Exercise: comparing mean nearest-neighbour distance and density across crystals that contain tungsten

Using PBE+D3(BJ) as implemented in VASP, the mean nearest-neighbour distance and density were calculated for 12 crystals that contain tungsten. The results are shown below.

```
crystal            mean nearest-neighbour distance (Å)  density (g/cm³)
TiW3SeS7 (P3m1)                                  2.420              7.0
WMo3Se3S5 (Pm)                                   2.431              6.6
NbWSeS3 (Pm)                                     2.438              6.7
HfW3S8 (P-6m2)                                   2.439              7.5
ZrW3S8 (P-6m2)                                   2.444              6.8
WSeS (Cm)                                        2.450              8.7
W3SnS8 (P-6m2)                                   2.450              7.0
WMo3Te2Se4S2 (Pm)                                2.497              7.5
VWMo2Se8 (Pm)                                    2.518              7.5
TiWMo2Se8 (P-6m2)                                2.535              7.3
WTeSe (P-6m2)                                    2.633              9.8
WAsI (P-6m2)                                     2.674             10.3
```

In this set, no crystal has a density above that of WAsI (10.3 g/cm³), and none has one below that of WMo3Se3S5 (6.6 g/cm³). On the whole, a higher density goes with a larger mean nearest-neighbour distance in this table. A case that runs against it is WSeS, whose density of 8.7 g/cm³ exceeds the 7.3 g/cm³ of TiWMo2Se8, while its mean nearest-neighbour distance of 2.450 Å is smaller than the value for TiWMo2Se8, 2.535 Å. Comparing HfW3S8 with W3SnS8 gives a further exception. With a density of 7.5 g/cm³, HfW3S8 lies above W3SnS8 at 7.0 g/cm³, so HfW3S8 has the higher density. Even so, its mean nearest-neighbour distance of 2.439 Å is smaller than the 2.450 Å found for W3SnS8.